Crystals of space group Pmn2_1 that contain carbon: density of states near the Fermi level and lattice parameter c

This table covers 7 crystals of space group Pmn2_1 that contain carbon and gives density of states near the Fermi level and lattice parameter c for each. The values come from PBEsol calculations run in SIESTA 5.4.2.

| crystal | DOS within 0.2 eV of the Fermi level (states/eV per atom) | c (Å) |
|---|---|---|
| TiSiSnC | 0.600 | 4.2672 |
| CrCS | 0.631 | 4.2916 |
| TaSiSnC | 0.463 | 4.3519 |
| ZrSiSnC | 0.556 | 4.4679 |
| VWC | 0.515 | 4.5865 |
| SnGeSiC | 0.277 | 5.0367 |
| SiSnPbC | 0.366 | 5.3160 |

- The density of states near the Fermi level of CrCS is the highest here, at 0.631 states/eV per atom. That of SnGeSiC is the lowest, at 0.277 states/eV per atom.
- Density of states near the Fermi level and lattice parameter c run in opposite directions, as a rule. A higher density of states near the Fermi level mostly comes with a smaller lattice parameter c.
- Compare CrCS with TiSiSnC. The density of states near the Fermi level is 0.631 states/eV per atom for CrCS and 0.600 states/eV per atom for TiSiSnC. The lattice parameter c is 4.2916 Å and 4.2672 Å. So CrCS has the higher density of states near the Fermi level and yet the larger lattice parameter c.

Whether each of these crystals can be made is not shown by such calculations. Some are purely hypothetical.